The following table summarizes the band gaps of 9 crystals that contain oxygen, as calculated with VASP at the rSCAN level. The structures used here were obtained from a preceding relaxation with PBEsol. The mean atomic mass in the table is not a result of the calculations but follows directly from the chemical formula.

```
crystal	structure	mean atomic mass (u)	band gap (eV)
ScAlIn2O6	P-6m2	39.8	2.8
VPb2BiO6	P4/mmm	77.0	0.0
InPbO3	cubic perovskite	74.0	0.0
ZrSi3O8	Pm	25.3	4.5
TiSnPb2O6	P4/mmm	67.7	2.2
HfSn3O8	C2/m	55.2	2.6
WMoPb2O8	I-4	68.5	3.0
Ba3SrNb2O9	P6_3/mmc	55.3	3.9
SrCaO2	P4/mmm	39.9	3.8
```

The 4 crystals that contain lead have a mean band gap of 1.3 eV, compared with 3.5 eV for the others. A tendency for the mean atomic mass to be lower in crystals whose band gap is larger can be seen in the table. Contrary to this tendency, Ba3SrNb2O9 has a larger band gap than ScAlIn2O6 (3.9 eV against 2.8 eV), while its mean atomic mass is higher (55.3 u against 39.8 u).